### Films with (001) faces, mean nearest-neighbour distance and surface energy

This table holds calculated mean nearest-neighbour distance and surface energy for 9 films with (001) faces. The method was RPBE, and the program was SIESTA 5.4.2.

| crystal | crystal structure | film | mean nearest-neighbour distance (Å) | surface energy (J/m²) |
|---|---|---|---|---|
| ZnP2O6(001) | C2/c | 7.1 Å | 1.5970 | 0.993 |
| Ti7C2N5(001) | C2/m | 13.2 Å | 2.0563 | 2.016 |
| NiSi(001) | Pmmn | 4.7 Å | 2.3858 | 1.628 |
| VO2(001) | P4_2/mnm | 7.1 Å | 1.8430 | 1.110 |
| Ti2N(001) | rutile | 4.6 Å | 1.9807 | 2.512 |
| InN(001) | rock salt | 11.8 Å | 2.3664 | 0.695 |
| TiNiSi2(001) | Pmmn | 9.7 Å | 2.3981 | 1.125 |
| LuN(001) | rock salt | 11.9 Å | 2.3469 | 1.119 |
| ZrN(001) | rock salt | 4.6 Å | 2.2667 | 1.349 |

Across these crystals, mean nearest-neighbour distance and surface energy appear unrelated.